**Comparison of films that contain aluminium by surface energy and mean nearest-neighbour distance**

Below are 10 films that contain aluminium with their surface energy and mean nearest-neighbour distance, each calculated in LAMMPS using MEAM.

```
crystal,crystal structure,film,surface energy (J/m²),mean nearest-neighbour distance (Å)
Al3Ni2(0001),P-3m1,19.7 Å,1.173,2.4456
Al2CoNi(100),Pmma,4.0 Å,1.489,2.4421
TiAl3(100),I4/mmm,9.7 Å,1.505,2.8309
AlN(110),zinc blende,18.5 Å,1.798,1.8826
MgAl(10-10),R-3m,3.5 Å,0.603,2.8241
TiAlNi2(110),Heusler,8.2 Å,1.996,2.4677
Al3CoNi2(100),Cmmm,8.1 Å,1.490,2.4712
AlPd(110),P2_13,6.9 Å,1.540,2.4523
TiAl(101),P4/mmm,6.9 Å,1.528,2.8352
AlNi3(111),Cu3Au type,6.1 Å,1.654,2.4855
```

Of all entries, MgAl(10-10) shows the lowest surface energy, 0.603 J/m², and TiAlNi2(110) the highest surface energy, 1.996 J/m². Sorted by surface energy, the crystals show no clear pattern in mean nearest-neighbour distance.